This table reports calculated maximum gap near the Fermi level, maximum atomic spin moment and defect formation energy for 6 point defects in crystals that contain manganese. The calculations used PBE in VASP 6.6.1.

| crystal | crystal structure | defect | max. gap near the Fermi level (eV) | max. spin moment of an atom (μB) | defect formation energy (eV) |
|---|---|---|---|---|---|
| MnGa2Se4 | I-42m | H interstitial, cell of 29 atoms | 0.593 | 4.2 | 0.720 |
| Mn3Cd2O8 | P6_3mc | O vacancy (next to 1 Cd and 3 Mn), cell of 25 atoms | 0.639 | 2.8 | 3.735 |
| MnSnO3 | R-3 | Sn-on-Mn antisite, cell of 40 atoms | 0.833 | 4.4 | 1.433 |
| MnS | Cmc2_1 | S vacancy, cell of 31 atoms | 1.089 | 4.1 | 3.696 |
| K3Mn2Cl7 | I4/mmm | Cl vacancy (site 3 of 3), cell of 23 atoms | 1.119 | 4.3 | 3.088 |
| Na4Li2MnCl8 | I4/mmm | Na-on-Li antisite, cell of 30 atoms | 2.395 | 4.5 | -0.200 |

For the majority of entries, a higher defect formation energy is accompanied by a smaller maximum atomic spin moment. The Sn-on-Mn antisite in MnSnO3 and the H interstitial in MnGa2Se4 run counter to this trend. The defect formation energy is 1.433 eV for the Sn-on-Mn antisite in MnSnO3 and 0.720 eV for the H interstitial in MnGa2Se4, whereas the maximum atomic spin moment is 4.4 μB and 4.2 μB, so that the maximum atomic spin moment of the Sn-on-Mn antisite in MnSnO3 is larger despite its higher defect formation energy. For the O vacancy in Mn3Cd2O8 and the S vacancy in MnS, the defect formation energy is almost the same (3.735 eV versus 3.696 eV), whereas the maximum atomic spin moment differs distinctly (2.8 μB versus 4.1 μB). The defects considered carry no charge, and the energies refer to exchange of atoms with the pure elements.